Calculated mean nearest-neighbour distance, formation energy, minimum optical phonon frequency and maximum zone-centre phonon frequency without LO shift of crystals that contain tantalum

For 10 crystals that contain tantalum, the mean nearest-neighbour distance, formation energy, minimum optical phonon frequency and maximum zone-centre phonon frequency without LO shift given below were calculated with PET-MAD-S 1.6 using UPET.

| crystal | mean nearest-neighbour distance (Å) | formation energy (eV/atom) | min. optical phonon at Γ (cm⁻¹) | max. phonon at Γ, no LO shift (cm⁻¹) |
|---|---|---|---|---|
| TaSi3Ge2C2 (Cmm2) | 2.043 | 0.2745 | −69 | 782.49 |
| Ta4NbC5 (P-6m2) | 2.268 | −0.3021 | 44 | 577.80 |
| Ta2MoSi6 (C222) | 2.553 | −0.4292 | 131 | 414.63 |
| Zr3TaSi3Ge (Pmm2) | 2.682 | −0.4486 | −127 | 358.42 |
| ZrTi2TaSi4 (Pmm2) | 2.599 | −0.4546 | −54 | 401.81 |
| HfTa2Nb2C5 (R-3m) | 2.241 | −0.8139 | 80 | 637.14 |
| Ta2S5 (Pbam) | 2.287 | −0.8199 | 28 | 498.55 |
| TiTa2NbC4 (R3m) | 2.209 | −0.8256 | 85 | 651.02 |
| Zr3Ta2CN4 (I4/mmm) | 2.234 | −1.4141 | 21 | 572.51 |
| TiTaNbN3 (Imm2) | 2.132 | −1.4156 | −31 | 576.72 |

TaSi3Ge2C2 has the highest maximum zone-centre phonon frequency without LO shift in the table, at 782.49 cm⁻¹, and Zr3TaSi3Ge the lowest, at 358.42 cm⁻¹. Maximum zone-centre phonon frequency without LO shift and mean nearest-neighbour distance tend to move in opposite directions, a higher maximum zone-centre phonon frequency without LO shift mostly going with a smaller mean nearest-neighbour distance. The tendency does not hold for Ta4NbC5 and Zr3Ta2CN4: the maximum zone-centre phonon frequency without LO shift of Ta4NbC5 is higher (577.80 cm⁻¹ against 572.51 cm⁻¹), while its mean nearest-neighbour distance is larger (2.268 Å against 2.234 Å). For the 5 crystals that contain carbon, the mean maximum zone-centre phonon frequency without LO shift is 644.19 cm⁻¹, against 450.03 cm⁻¹ for the others. By convention, the table gives imaginary phonon frequencies as negative numbers, and a structure showing one is unstable in this form.